For 6 crystals that contain lead, the table gives mean nearest-neighbour distance, isotopically pure lattice thermal conductivity at 300 K and density. The values come from PBEsol calculations that I run in GPAW. The mean atomic mass is not a calculated result. It follows from the formula alone.

```json
[
  {"crystal": "Si7PbC8", "structure": "F-43m", "mean nearest-neighbour distance (Å)": 1.9099, "lattice thermal conductivity at 300 K, single isotopes (W/(m K))": 122, "density (g/cm³)": 4.6, "mean atomic mass (u)": 31.24},
  {"crystal": "GePbC2", "structure": "P-4m2", "mean nearest-neighbour distance (Å)": 2.0770, "lattice thermal conductivity at 300 K, single isotopes (W/(m K))": 118, "density (g/cm³)": 8.5, "mean atomic mass (u)": 75.96},
  {"crystal": "MgPb2Se3", "structure": "P-3m1", "mean nearest-neighbour distance (Å)": 2.9047, "lattice thermal conductivity at 300 K, single isotopes (W/(m K))": 1, "density (g/cm³)": 7.3, "mean atomic mass (u)": 112.60},
  {"crystal": "PbS", "structure": "rock salt", "mean nearest-neighbour distance (Å)": 2.9468, "lattice thermal conductivity at 300 K, single isotopes (W/(m K))": 2, "density (g/cm³)": 7.8, "mean atomic mass (u)": 119.63},
  {"crystal": "NbRhPb", "structure": "half-Heusler", "mean nearest-neighbour distance (Å)": 2.6893, "lattice thermal conductivity at 300 K, single isotopes (W/(m K))": 12, "density (g/cm³)": 11.2, "mean atomic mass (u)": 134.34},
  {"crystal": "PbTe", "structure": "rock salt", "mean nearest-neighbour distance (Å)": 3.2144, "lattice thermal conductivity at 300 K, single isotopes (W/(m K))": 3, "density (g/cm³)": 8.4, "mean atomic mass (u)": 167.40}
]
```

I see a tendency for the mean nearest-neighbour distance to be smaller in crystals whose isotopically pure lattice thermal conductivity at 300 K is higher. Against this tendency, PbTe has a higher isotopically pure lattice thermal conductivity at 300 K than MgPb2Se3 (3 W/(m K) against 1 W/(m K)) and yet a larger mean nearest-neighbour distance (3.2144 Å against 2.9047 Å). MgPb2Se3 has the lowest isotopically pure lattice thermal conductivity at 300 K, 1 W/(m K), and Si7PbC8 the highest, 122 W/(m K).